## Band gap, density, volume per atom and effective electron mass: calculated values for crystals of space group Pmm2 that contain sulfur

This table gives calculated values of the band gap, density, volume per atom and effective electron mass for 11 crystals of space group Pmm2 that contain sulfur, obtained with PBE in VASP.

| crystal | band gap (eV) | density (g/cm³) | volume per atom (Å³) | electron mass (mₑ) |
|---|---|---|---|---|
| Mg3HgSe2S2 | 1.31 | 3.99 | 25.81 | 0.20 |
| Zn3CdTe3S | 0.51 | 5.28 | 28.42 | 0.08 |
| CaCdSeS | 1.70 | 3.57 | 30.64 | 0.23 |
| Mg3CdTe3S | 1.41 | 3.95 | 31.56 | 0.17 |
| Zn4TeSe2S | 0.84 | 5.00 | 24.05 | 0.10 |
| Zr3HfS8 | 0.87 | 4.73 | 20.72 | 0.19 |
| Zr2SO3 | 1.84 | 4.29 | 16.95 | 0.67 |
| Zn2Cd2TeS3 | 0.39 | 4.77 | 25.22 | 0.10 |
| Cd4TeSe2S | 0.32 | 5.26 | 30.29 | 0.06 |
| BaTiH2S2 | 0.67 | 4.49 | 15.51 | 0.54 |
| MgPbSeS | 0.39 | 5.36 | 26.53 | 0.12 |

No crystal in the table exceeds the band gap of Zr2SO3, which is 1.84 eV, and none falls below that of Cd4TeSe2S, which is 0.32 eV. Sorted by density, the crystals fall roughly into the reverse order by band gap. A higher density usually comes with a smaller band gap. Zr2SO3 and Mg3CdTe3S run against this tendency. Although the density of Zr2SO3 is higher, 4.29 g/cm³ as against 3.95 g/cm³, its band gap (1.84 eV) is larger than that of Mg3CdTe3S (1.41 eV). The band gaps given here were calculated with PBE and are therefore usually smaller than measured ones.